The values in this table come from PBEsol calculations in VASP 6.6.1 and cover the minimum optical phonon frequency, Debye temperature and longitudinal speed of sound of 12 crystals that contain magnesium.

| crystal | min. optical phonon at Γ (cm⁻¹) | elastic Debye temperature (K) | longitudinal speed of sound (km/s) |
|---|---|---|---|
| MgPt2W (P4/mmm) | 96 | 345 | 4.585 |
| MgZnO2 (P-6m2) | 197 | 507 | 6.875 |
| BaMgGa (P4/nmm) | 68 | 203 | 3.303 |
| Na2MgSnSe3S (Cm) | 50 | 146 | 3.419 |
| MgCdPb2P4 (I-4) | 52 | 234 | 4.025 |
| Mg4TiN4 (P-43m) | 199 | 735 | 8.932 |
| MgPbS2 (R-3m) | 85 | 299 | 4.508 |
| Mg3ZnTe4 (P-43m) | 50 | 190 | 3.701 |
| Mg2ZnC3N6 (C2/m) | 141 | 457 | 6.947 |
| MgHg2Te3 (I-4m2) | 21 | 145 | 2.947 |
| Mg2Cu (antifluorite) | 194 | 261 | 4.651 |
| MgCdHgTe3 (Imm2) | 26 | 155 | 3.127 |

Of all entries, Mg4TiN4 reaches the highest minimum optical phonon frequency (199 cm⁻¹), while MgHg2Te3 shows the lowest (21 cm⁻¹). The table shows a tendency for the Debye temperature to increase along with the minimum optical phonon frequency. Counter to this tendency, the Debye temperature of Mg2Cu (261 K) is lower than that of MgPt2W (345 K), even though the minimum optical phonon frequency of Mg2Cu is higher (194 cm⁻¹ vs 96 cm⁻¹). Whether each of these crystals can actually be made lies outside what such calculations show, and some exist only on paper.